**Minimum direct gaps of crystals that contain titanium**

Calculated with mBJ in VASP, the minimum direct gaps of 18 crystals that contain titanium are summarized in the following table. Prior to these calculations, all structures were relaxed with LDA. The column of mean atomic masses follows from the composition alone and required no calculation.

```
crystal            structure  minimum direct gap (eV)  mean atomic mass (u)
Ba2ZrTiO6              Fm-3m                     3.41                 50.97
ZrTiPb2O6               Amm2                     2.92                 64.95
ZrTiPb2O6                R3m                     3.39                 64.95
TiSnPb2O6               I4/m                     2.97                 67.70
PbTiO3      cubic perovskite                     2.22                 60.61
Zr2TiGeO8               Pmm2                     3.55                 35.91
SrTi2PbO6              Fm-3m                     2.73                 48.65
TiSnPb2O6             P4/mmm                     2.38                 67.70
ZrHfTiO6                P3m1                     3.32                 45.95
TiSnPb2O6               P4mm                     2.68                 67.70
Zr2HfTiO8               Pmm2                     3.84                 44.73
TiSi2O6                 C222                     5.21                 22.23
Hf2TiSiO8              I-4m2                     4.96                 46.74
Sr3ZrTi2O9             P-3m1                     3.48                 39.59
ZrHf2TiS8              P-42m                     1.20                 62.71
Sr2ZrTiO6              Fm-3m                     3.58                 41.03
Zr2TiSiO8               Pmm2                     3.28                 32.20
TiO2                I4_1/amd                     3.55                 26.62
```

Across the table, mean atomic mass and minimum direct gap broadly move in opposite directions. For Hf2TiSiO8 and Zr2TiSiO8, the trend does not hold: the mean atomic mass is 46.74 u for Hf2TiSiO8 and 32.20 u for Zr2TiSiO8, whereas the minimum direct gap is 4.96 eV and 3.28 eV, respectively, so the minimum direct gap of Hf2TiSiO8 is larger. The minimum direct gap ranges from 1.20 eV for ZrHf2TiS8 to 5.21 eV for TiSi2O6.